Formation energy, volume per atom and band gap for a set of crystals of space group Imma

For 8 crystals of space group Imma I computed the formation energy, volume per atom and band gap with PBEsol in VASP, and the results are collected in the table below. The mean atomic mass does not depend on the calculations at all, as it is fixed by the formula.

```
crystal	formation energy (eV/atom)	volume per atom (Å³)	mean atomic mass (u)	band gap (eV)
Al2CuS2O2	-1.501	12.89	30.52	0.0
Na2CrNiF7	-2.451	12.22	26.33	1.1
VIr2W	-0.336	14.21	154.81	0.0
InGaZnO4	-1.712	11.57	44.85	1.6
SrCaF4	-3.951	14.65	33.95	6.8
WSnTe4	0.015	31.01	135.49	0.0
PdPbO2	-0.882	14.84	86.40	0.0
TiMnO3	-2.392	10.32	30.16	0.3
```

Crystals with a higher formation energy tend to have a smaller band gap, though the trend is not strict. This does not hold for InGaZnO4 and Na2CrNiF7: the formation energy of InGaZnO4 is higher (-1.712 eV/atom compared with -2.451 eV/atom), but its band gap is larger, 1.6 eV against 1.1 eV.